The lattice parameter a and density of states near the Fermi level given below for 9 crystals of space group Fm-3m were obtained from r2SCAN+rVV10 calculations performed with the unnamed code.

| crystal | a (Å) | DOS within 0.2 eV of the Fermi level (states/eV per atom) |
|---|---|---|
| Cu7Rh | 7.2027 | 0.435 |
| NiCu7 | 7.0884 | 0.317 |
| Cu7Au | 7.2996 | 0.293 |
| Rb2SbCl6 | 10.0545 | 0.356 |
| Ba2TaRuO6 | 8.0820 | 0.331 |
| La2ZrCoO6 | 8.0217 | 0.487 |
| Ba2TiTaO6 | 8.0755 | 0.228 |
| Cu7Pd | 7.2267 | 0.277 |
| ZrNbPb2O6 | 8.1977 | 0.390 |

La2ZrCoO6 shows the highest density of states near the Fermi level of all entries, 0.487 states/eV per atom. At the other end of the range lies Ba2TiTaO6, with 0.228 states/eV per atom. The lattice parameter a and the density of states near the Fermi level do not appear to be correlated in any obvious way for these crystals. Although the lattice parameter a is nearly identical for La2ZrCoO6 (8.0217 Å) and Ba2TiTaO6 (8.0755 Å), their densities of states near the Fermi level differ markedly, at 0.487 states/eV per atom and 0.228 states/eV per atom.